The band gaps in this table rest on calculations with GLLB-SC in GPAW and cover 11 crystals that contain oxygen. The geometries rest on a prior relaxation with PBEsol, a different method from the one used for the values. The mean atomic mass does not come from the calculations. It follows from the formula.

```
crystal,structure,band gap (eV),mean atomic mass (u)
SnSO,P2_13,1.15,55.6
WO3,ReO3 type,2.14,58.0
Ti3Zn2O8,R-3m,3.99,31.0
KNaTa2O6,Amm2,4.54,52.0
HfTiO4,P2_1/m,6.07,48.4
HfTiO4,P321,6.09,48.4
Sr2ZrO4,I4/mmm,6.22,47.2
MgO,Pm-3n,6.39,20.2
ScTaO4,P2/c,6.94,48.3
Zr3GeO8,I-42m,7.15,39.5
B2O3,P3_121,10.95,13.9
```

The band gap ranges from 1.15 eV for SnSO to 10.95 eV for B2O3. Crystals with a higher mean atomic mass tend to have a smaller band gap, though not in every case. One exception involves HfTiO4 (P321) and Ti3Zn2O8. The mean atomic mass of HfTiO4 (P321) (48.4 u) exceeds that of Ti3Zn2O8 (31.0 u), while its band gap (6.09 eV) is larger than that of Ti3Zn2O8 (3.99 eV). Zr3GeO8 and MgO also break the tendency. The mean atomic mass of Zr3GeO8 is higher (39.5 u against 20.2 u), but its band gap is larger, at 7.15 eV against 6.39 eV.